## Crystals of space group Amm2 compared by bulk modulus, minimum optical phonon frequency and density

For 14 crystals of space group Amm2, the table gives the bulk modulus, minimum optical phonon frequency and density as calculated with PET-MAD-S 1.6 in UPET.

```
crystal      bulk modulus (GPa)  min. optical phonon at Γ (cm⁻¹)  density (g/cm³)
In3TlAs3P                    56                            30.25              5.9
GePb4C3                      63                            35.73              8.8
Ta2Nb3C2N3                  259                            77.18             10.5
MgCd2HgTe4                   38                            13.34              5.7
Ta2NbCN2                    271                           173.91             11.8
AlGa3SbP3                    69                            56.56              4.2
MgCd2HgSe4                   47                            22.37              5.6
ZrTi7N4                     195                           100.00              5.2
Y4Al4SiGe3                   82                            74.40              4.9
Mg2Cd2Te3Se                  39                            29.76              4.7
Al3SiB5                     161                           134.29              3.1
AlB3Sb2P2                   105                            73.79              4.5
W3Mo3B2P2                   274                            96.08             12.0
ZrTi2VSi8                   131                           169.81              4.4
```

We find the highest bulk modulus for W3Mo3B2P2, at 274 GPa, and the lowest bulk modulus for MgCd2HgTe4, at 38 GPa. On the whole, the crystals with the higher minimum optical phonon frequency also have the higher bulk modulus. Compare ZrTi2VSi8 and Ta2Nb3C2N3. The minimum optical phonon frequency of ZrTi2VSi8 is higher, 169.81 cm⁻¹ against 77.18 cm⁻¹, but its bulk modulus is lower: 131 GPa against 259 GPa. Compare also Al3SiB5 and W3Mo3B2P2: the minimum optical phonon frequency is 134.29 cm⁻¹ for Al3SiB5 and 96.08 cm⁻¹ for W3Mo3B2P2, so Al3SiB5 has the higher minimum optical phonon frequency. The bulk modulus, however, is lower for Al3SiB5 (161 GPa) than for W3Mo3B2P2 (274 GPa). Splitting the table, we find a mean bulk modulus of 242 GPa among the 3 crystals that contain nitrogen and 97 GPa among the remaining ones.